### Crystals of space group Pm-3m, with densities of states near the Fermi level

Calculated densities of states near the Fermi level are tabulated for 16 crystals of space group Pm-3m. Calculations were done with PBEsol in FLEUR. Structures were relaxed beforehand with PBE, not with the method used here. Mean atomic masses are taken from the formulas, not from the calculations.

| crystal | DOS within 0.2 eV of the Fermi level (states/eV per atom) | mean atomic mass (u) |
|---|---|---|
| Cr3GaN | 1.04 | 48 |
| Fe3NiN | 1.02 | 48 |
| La3AlB | 1.02 | 91 |
| GaFe3C | 0.87 | 50 |
| LaRh3B | 0.74 | 92 |
| Mn3GaN | 0.71 | 50 |
| YRh3B | 0.71 | 82 |
| TcN | 0.66 | 56 |
| GaCd3N | 0.62 | 84 |
| TlMo3N | 0.62 | 101 |
| Ti3AlB | 0.61 | 36 |
| Ti3AlC | 0.60 | 37 |
| Bi | 0.57 | 209 |
| ZnCu3O4 | 0.57 | 40 |
| TaMo3C4 | 0.55 | 65 |
| LaB6 | 0.13 | 29 |

No clear relation between the mean atomic mass and the density of states near the Fermi level is seen in this table. At 1.04 states/eV per atom, the density of states near the Fermi level of Cr3GaN is the highest in the table. The lowest is that of LaB6, at 0.13 states/eV per atom.